### Results for films with (100) faces: mean nearest-neighbour distance, density of states near the Fermi level and work function

For 14 films with (100) faces, we calculated the mean nearest-neighbour distance, density of states near the Fermi level and work function with PBE, using VASP. The results are collected in the table.

```json
[
  {"crystal": "Li3Zn2Be5As5(100)", "crystal structure": "–", "film": "9 Å, Zn at the surface", "mean nearest-neighbour distance (Å)": 2.41, "DOS within 0.2 eV of the Fermi level (states/eV per atom)": 0.16, "work function (eV)": 4.319},
  {"crystal": "Mg4ZnPd(100)", "crystal structure": "C2/m", "film": "20.1 Å", "mean nearest-neighbour distance (Å)": 2.77, "DOS within 0.2 eV of the Fermi level (states/eV per atom)": 0.35, "work function (eV)": 3.207},
  {"crystal": "TiVO4(100)", "crystal structure": "P-42_1m", "film": "4.6 Å", "mean nearest-neighbour distance (Å)": 1.81, "DOS within 0.2 eV of the Fermi level (states/eV per atom)": 0.35, "work function (eV)": 5.306},
  {"crystal": "CuPt2Ge3(100)", "crystal structure": "–", "film": "12 Å, Cu at the surface", "mean nearest-neighbour distance (Å)": 2.44, "DOS within 0.2 eV of the Fermi level (states/eV per atom)": 0.47, "work function (eV)": 4.231},
  {"crystal": "WP(100)", "crystal structure": "Pnma", "film": "8.6 Å", "mean nearest-neighbour distance (Å)": 2.45, "DOS within 0.2 eV of the Fermi level (states/eV per atom)": 0.56, "work function (eV)": 4.935},
  {"crystal": "PtBi2(100)", "crystal structure": "I4/mmm", "film": "6.8 Å", "mean nearest-neighbour distance (Å)": 2.80, "DOS within 0.2 eV of the Fermi level (states/eV per atom)": 0.60, "work function (eV)": 4.338},
  {"crystal": "WP2(100)", "crystal structure": "Cmc2_1", "film": "9.6 Å", "mean nearest-neighbour distance (Å)": 2.28, "DOS within 0.2 eV of the Fermi level (states/eV per atom)": 0.61, "work function (eV)": 4.790},
  {"crystal": "BaCa2Si3(100)", "crystal structure": "–", "film": "8 Å, Ca at the surface", "mean nearest-neighbour distance (Å)": 2.82, "DOS within 0.2 eV of the Fermi level (states/eV per atom)": 0.67, "work function (eV)": 3.517},
  {"crystal": "ZrAl3(100)", "crystal structure": "–", "film": "8 Å, Al at the surface", "mean nearest-neighbour distance (Å)": 2.78, "DOS within 0.2 eV of the Fermi level (states/eV per atom)": 0.68, "work function (eV)": 4.182},
  {"crystal": "CoB(100)", "crystal structure": "–", "film": "8 Å, Co at the surface", "mean nearest-neighbour distance (Å)": 1.93, "DOS within 0.2 eV of the Fermi level (states/eV per atom)": 0.73, "work function (eV)": 4.325},
  {"crystal": "Mo2AsP(100)", "crystal structure": "Pmn2_1", "film": "8.3 Å", "mean nearest-neighbour distance (Å)": 2.42, "DOS within 0.2 eV of the Fermi level (states/eV per atom)": 0.79, "work function (eV)": 4.378},
  {"crystal": "IrO2(100)", "crystal structure": "rutile", "film": "11.4 Å", "mean nearest-neighbour distance (Å)": 1.98, "DOS within 0.2 eV of the Fermi level (states/eV per atom)": 0.84, "work function (eV)": 6.168},
  {"crystal": "TiNbSi2(100)", "crystal structure": "Immm", "film": "3.6 Å", "mean nearest-neighbour distance (Å)": 2.54, "DOS within 0.2 eV of the Fermi level (states/eV per atom)": 1.15, "work function (eV)": 3.611},
  {"crystal": "Ni2Pd(100)", "crystal structure": "Immm", "film": "4.0 Å", "mean nearest-neighbour distance (Å)": 2.44, "DOS within 0.2 eV of the Fermi level (states/eV per atom)": 1.63, "work function (eV)": 4.561}
]
```

If you compare the work function and the mean nearest-neighbour distance column, you will see that a larger work function mostly goes with a smaller mean nearest-neighbour distance. Not every pair fits. Take WP(100) (work function 4.935 eV, mean nearest-neighbour distance 2.45 Å) and CoB(100) (work function 4.325 eV, mean nearest-neighbour distance 1.93 Å): WP(100) has the larger work function, yet its mean nearest-neighbour distance is larger.